**Calculated density, mean nearest-neighbour distance and band gap for crystals of space group C2**

The table lists density, mean nearest-neighbour distance and band gap for 8 crystals of space group C2, calculated with optB88-vdW in SIESTA 5.4.2.

```
crystal      density (g/cm³)  mean nearest-neighbour distance (Å)  band gap (eV)
Ti2TaAl2W3            11.278                                2.587          0.000
SiSnPb2Cl12            3.456                                2.462          1.821
Si5Ge7                 3.934                                2.432          0.489
KInP2S7                2.693                                2.237          1.821
HfTiO4                 6.194                                1.946          2.471
MgV2ZnF10              3.597                                1.933          0.177
Ge2SnO6                4.585                                1.816          2.044
YInSi2O7               4.400                                1.752          3.374
```

The band gap ranges from 0.000 eV for Ti2TaAl2W3 to 3.374 eV for YInSi2O7. Crystals with a larger mean nearest-neighbour distance mostly have a smaller band gap.

SiSnPb2Cl12 departs from this. Its mean nearest-neighbour distance is larger than that of MgV2ZnF10 (2.462 Å against 1.933 Å), yet its band gap is larger (1.821 eV against 0.177 eV). The 3 crystals that contain oxygen have a mean band gap of 2.630 eV, the others one of 0.862 eV. HfTiO4 and MgV2ZnF10 have nearly the same mean nearest-neighbour distance (1.946 Å and 1.933 Å) but clearly different band gap (2.471 eV and 0.177 eV).